Table: Poisson's ratio, bulk modulus, transverse speed of sound and effective hole mass for crystals of space group C2

Below are 8 crystals of space group C2 with their Poisson's ratio, bulk modulus, transverse speed of sound and effective hole mass, as calculated in the unnamed plane-wave code with r2SCAN.

```
crystal        Poisson's ratio  bulk modulus (GPa)  transverse speed of sound (km/s)  hole mass (mₑ)
Zn2Ge2Sb3P                0.25               58.80                             2.594           0.088
Si5Ge6Sn                  0.20               78.30                             3.672           0.143
Mg2ZnCd2HgTe6             0.33               40.52                             1.678           0.267
Ga4Cu2P2SeS3              0.28               83.09                             3.058           0.378
In2Cu2Te3S                0.31               53.83                             2.000           0.402
ScGaSi2O7                 0.31              179.06                             4.438           2.160
ScInSi2O7                 0.31              171.37                             4.162           2.436
ScAlSi2O7                 0.30              181.78                             4.854           2.503
```

The transverse speed of sound ranges from 1.678 km/s for Mg2ZnCd2HgTe6 up to 4.854 km/s for ScAlSi2O7. There is a rough trend that the transverse speed of sound is higher where the bulk modulus is higher. The trend breaks for Ga4Cu2P2SeS3 and Si5Ge6Sn. Ga4Cu2P2SeS3 has a bulk modulus of 83.09 GPa and Si5Ge6Sn one of 78.30 GPa, yet the transverse speed of sound is 3.058 km/s for Ga4Cu2P2SeS3 and 3.672 km/s for Si5Ge6Sn, so lower for Ga4Cu2P2SeS3. Here is a series where one element moves down its group: ScAlSi2O7 4.854 km/s, ScGaSi2O7 4.438 km/s, ScInSi2O7 4.162 km/s. The transverse speed of sound falls at every step.